The table lists maximum atomic spin moment and maximum gap near the Fermi level for 15 point defects in crystals that contain oxygen, all calculated with HSE06+D3(BJ) in the unnamed plane-wave code. Relaxation of the structures was done separately, with PBEsol, ahead of these runs.

```
crystal	crystal structure	defect	max. spin moment of an atom (μB)	max. gap near the Fermi level (eV)
InCuO2	R-3m	Hg-doped, cell of 28 atoms	0.184	0.9
Mg2Zn3CdO6	R3	Zn vacancy, cell of 23 atoms	0.592	1.7
Lu2NbVO8	I-4	Li interstitial, cell of 25 atoms	0.722	2.4
ScZnInO4	R3m	Zn vacancy, cell of 48 atoms	0.386	2.7
ZnSi2SnO7	C2	Sb-doped, cell of 33 atoms	0.166	2.8
ScGaIn2O6	R3	Hg-doped, cell of 40 atoms	0.151	2.9
LaLuY2O6	Pm	Y vacancy (4-fold site), cell of 29 atoms	0.649	3.4
AlGaO3	Cm	Ga vacancy (6-fold site), cell of 29 atoms	0.645	3.4
Ba2LaTaO6	C2/m	Ag-doped, cell of 40 atoms	0.336	3.6
MgZnO2	C2/m	Mg vacancy, cell of 47 atoms	0.235	3.7
Zn2AsHO5	P-1	Si-doped, cell of 36 atoms	0.344	3.9
TaNbAl2O8	Cm	Zn-doped, cell of 36 atoms	0.407	4.0
LiTaO3	R3c	Ti-doped, cell of 40 atoms	0.217	4.6
ThO2	I4/mmm	N-doped, −2% biaxial strain in the (001) plane, cell of 24 atoms	0.659	4.7
ScAlO3	R3c	Sc vacancy, cell of 39 atoms	0.611	4.9
```

Across these crystals, maximum atomic spin moment and maximum gap near the Fermi level do not follow each other in any evident way. The 3 crystals that contain indium have a mean maximum gap near the Fermi level of 2.2 eV, against 3.6 eV for the rest. Range of maximum gap near the Fermi level: from 0.9 eV for Hg-doped InCuO2 up to 4.9 eV for the Sc vacancy in ScAlO3.